## A comparison of effective electron mass, formation energy and minimum direct gap among crystals that contain phosphorus

Here we give the effective electron mass, formation energy and minimum direct gap for 16 crystals that contain phosphorus. These are calculated values, obtained with PBE in Quantum ESPRESSO 7.5. Unlike the other columns, the mean atomic mass comes from the formula alone, not from the calculations.

```
crystal,structure,electron mass (mₑ),formation energy (eV/atom),minimum direct gap (eV),mean atomic mass (u)
YMg2PO6,Cc,0.45,-2.53,3.72,26
K2Zn3P2Br2,Ima2,0.28,-0.75,2.25,55
B4PN3,P-43m,0.36,-0.53,1.72,15
Si2P2O,Cmc2_1,0.47,-0.80,1.72,27
K3GaP2,C2/c,0.33,-0.39,1.43,41
AlGaBP3,C222_1,0.35,-0.37,1.40,33
Al4In3As2P5,Cm,0.11,-0.42,1.14,54
Al5Ga2As5P2,R3m,0.09,-0.48,1.13,51
Na3PSe4,P-42_1c,0.55,-0.76,1.12,52
BPC2,P222_1,0.41,0.19,0.79,16
Na5Sb5P6H2,Cm,0.44,-0.08,0.77,51
Al8P7N,R3m,0.32,-0.60,0.77,28
Al5In2As5P2,R3m,0.08,-0.42,0.74,57
AlIn4AsP4,Imm2,0.05,-0.30,0.55,69
KSrIn3P4,P-43m,0.07,-0.13,0.34,66
Ga2In4AsP5,Pm,0.04,-0.28,0.31,69
```

YMg2PO6 has the largest minimum direct gap in the set, at 3.72 eV, while the smallest minimum direct gap belongs to Ga2In4AsP5, at 0.31 eV. In this set, a larger minimum direct gap generally comes with a lower formation energy, although the relation is not strict. The trend has exceptions. AlGaBP3 has a larger minimum direct gap than Al8P7N (1.40 eV against 0.77 eV), yet its formation energy, -0.37 eV/atom, is higher than that of Al8P7N, -0.60 eV/atom. Mean minimum direct gap: 0.62 eV for the 5 crystals that contain indium, 1.53 eV for all others.